## Calculated minimum direct gaps of crystals that contain gallium

For 9 crystals that contain gallium, the table gives the minimum direct gaps as obtained from PBE calculations carried out with CP2K. These calculations start from structures relaxed with PBEsol, not with the method used for the properties themselves. The column with the mean atomic mass is taken from the formula of each crystal rather than computed.

```
crystal     structure  mean atomic mass (u)  minimum direct gap (eV)
Al6GaN7           R3m                    24                    3.247
ZnGa2O4        spinel                    38                    2.726
Al3Ga2InP6         Pm                    43                    1.560
Y2Ga3InN6        P31m                    49                    1.289
ScGaIn2N4        R-3m                    50                    1.290
AlGa2In2P5        R3m                    55                    0.928
GaBiO3           Imma                    65                    1.817
AlGa4Sb5          R3m                    91                    0.245
GaInTe5           I-4                   118                    1.095
```

The minimum direct gap ranges from 0.245 eV for AlGa4Sb5 to 3.247 eV for Al6GaN7. As a rule, though not always, a crystal with a higher mean atomic mass has a smaller minimum direct gap. The trend does not hold for GaBiO3 and Y2Ga3InN6. With 65 u, GaBiO3 has the higher mean atomic mass (against 49 u for Y2Ga3InN6), but its minimum direct gap is larger: 1.817 eV against 1.289 eV.